## Table of mean nearest-neighbour distance and density for crystals of space group C2/m

This table holds 9 crystals of space group C2/m. Its columns give the mean nearest-neighbour distance and density. All values came from SevenNet-0+D3(BJ) calculations in SevenNet 0.13.0.

| crystal | mean nearest-neighbour distance (Å) | density (g/cm³) |
|---|---|---|
| Si3GeO8 | 1.78 | 4.75 |
| LiLa4GaO8 | 2.13 | 6.75 |
| HfSiSn2O8 | 1.91 | 7.08 |
| Al2O3 | 1.79 | 3.58 |
| V2ZnO6 | 1.77 | 4.30 |
| WMoSe4 | 2.53 | 8.20 |
| Sr2CdTeO6 | 2.09 | 6.08 |
| ZrSiGe2O8 | 1.86 | 5.48 |
| ScAlIn2O6 | 1.97 | 5.89 |

The mean nearest-neighbour distance ranged from 1.77 Å for V2ZnO6 to 2.53 Å for WMoSe4. We saw a tendency in the table. Where the mean nearest-neighbour distance was larger, the density was mostly higher too. Compare Sr2CdTeO6 with HfSiSn2O8. The mean nearest-neighbour distance of Sr2CdTeO6 was 2.09 Å, that of HfSiSn2O8 was 1.91 Å. The density came to 6.08 g/cm³ and 7.08 g/cm³. So the density of Sr2CdTeO6 was lower, against the tendency.

Not all of these crystals are known to be makeable. Some exist only as calculations.